### Calculated effective electron mass and minimum direct gap of crystals that contain scandium

For 10 crystals that contain scandium, the table gives effective electron mass and minimum direct gap. The values come from PBEsol calculations that I run in SIESTA 5.4.2. I relaxed the crystal structures beforehand with PBE, a different method from the one behind these values. No calculation goes into the mean atomic mass. The formula fixes it.

```
crystal     structure  electron mass (mₑ)  mean atomic mass (u)  minimum direct gap (eV)
ScAlGaInO6         Cm                0.32                 35.25                    2.601
Sc2InN3         P-3m1                0.34                 41.13                    1.028
Sr2ScTaO6      P4/mmm                0.42                 49.71                    1.438
ScAl2BiO6         R32                0.47                 40.39                    2.352
Sc3GaInN5         R3m                0.52                 38.94                    1.697
La2ScGaO6      P4/mmm                0.62                 48.85                    2.956
LaScO3           P3m1                1.00                 46.37                    3.600
Sc3GaO6            R3                1.64                 30.06                    4.234
ScTaSi2O8       I-4m2                1.70                 34.17                    3.657
Sc2Si2O7         C2/m                1.96                 23.46                    4.388
```

The effective electron mass and the minimum direct gap mostly go together. A larger effective electron mass usually comes with a larger minimum direct gap. Against this tendency, Sr2ScTaO6 has a larger effective electron mass than ScAlGaInO6 (0.42 mₑ against 0.32 mₑ) and yet a smaller minimum direct gap (1.438 eV against 2.601 eV). Averaged over the crystals that contain indium, 3 in all, the minimum direct gap is 1.775 eV. For the rest it is 3.232 eV.